## Formation energy and volume per atom for a set of crystals that contain tantalum

The following 11 crystals that contain tantalum are listed with their formation energy and volume per atom, as calculated with PET-OMat-S in the program UPET.

```
crystal	structure	formation energy (eV/atom)	volume per atom (Å³)
Hf2Ta	P-3m1	0.1537	21.0
TaNbP2	Pmm2	-0.9557	16.1
TaNbW2Si8	Cmm2	-0.3707	14.2
Ta3Mo5Si8	Pmm2	-0.2665	15.3
TaAl5	P6_322	-0.1701	16.3
ZrTa2W2C5	Imm2	-0.3553	11.2
TaNbW2	P4mm	-0.0490	17.1
Sc2TaNbAg4	Pmm2	0.1335	18.6
Ta2Si3Ge3C2	R3m	0.3218	16.2
ZrTaMo2Si4	Pmm2	-0.2250	15.9
Ta6ZnNi	Pm-3	-0.0182	16.9
```

Among these crystals, the volume per atom is largest for Hf2Ta and smallest for ZrTa2W2C5, at 21.0 Å³ and 11.2 Å³ respectively. As a rule, the crystals with the higher formation energy are also those whose volume per atom is larger. One counterexample is Ta2Si3Ge3C2, whose formation energy of 0.3218 eV/atom is higher than that of TaNbW2 (−0.0490 eV/atom), although its volume per atom, 16.2 Å³, is smaller than the 17.1 Å³ of TaNbW2. These calculations say nothing about whether each crystal can be made, and some of the crystals exist only on paper.